## Minimum optical phonon frequency and band gap for crystals of space group R-3m that contain phosphorus

For a first look at crystals of space group R-3m that contain phosphorus, the table shows the minimum optical phonon frequency and band gap of 10 of them, as calculated with PBE in VASP 6.6.1.

```
crystal  min. optical phonon at Γ (cm⁻¹)  band gap (eV)
Al2PN                                187          0.000
SnP3                                  73          0.000
In2SbP                                69          0.000
MgGa2P2                               83          0.000
GaP                                   70          0.811
K4ZnP2                                52          0.947
LiPO2                               −386          0.618
Al2AsP                               128          0.000
Ca2PI                                 62          1.689
B6P                                  329          2.482
```

If you compare the minimum optical phonon frequency with the band gap, no clear pattern shows up in this table. A quick word on reading this table: a negative phonon frequency here stands for an imaginary frequency. It tells us that the structure is not stable in this form.